Listed here are 9 crystals that contain sulfur together with their formation energy, volume per atom and band gap. The values were computed with PBEsol in GPAW 26.7.0.

```
crystal       structure  formation energy (eV/atom)  volume per atom (Å³)  band gap (eV)
Zr2HfSnS8           I-4                     -1.1941                  20.3          0.837
HfSn3S8            R-3m                     -0.6895                  23.0          0.609
Zn3Pb3Se5S         P3m1                     -0.4637                  28.0          0.183
WS2              rutile                     -0.4924                  18.0          0.000
InS           NiAs type                     -0.4194                  21.7          0.000
GeBi2Te2S2         Imm2                     -0.1396                  28.9          0.000
Sn4SeS3           Pm-3m                     -0.4407                  24.3          0.000
Zn2Hg2Te2SeS       P3m1                     -0.3417                  27.4          0.000
Cd3Hg3Se5S         P3m1                     -0.3972                  28.0          0.000
```

The largest volume per atom in the table is that of GeBi2Te2S2, at 28.9 Å³, and the smallest is that of WS2, at 18.0 Å³. In general, the formation energy is higher where the volume per atom is larger. An exception is found in Zn3Pb3Se5S and InS: the volume per atom of Zn3Pb3Se5S is larger (28.0 Å³ against 21.7 Å³), but its formation energy of -0.4637 eV/atom is lower than the -0.4194 eV/atom of InS. A mean volume per atom of 26.9 Å³ is found for the 4 crystals that contain selenium, and one of 22.4 Å³ for the others.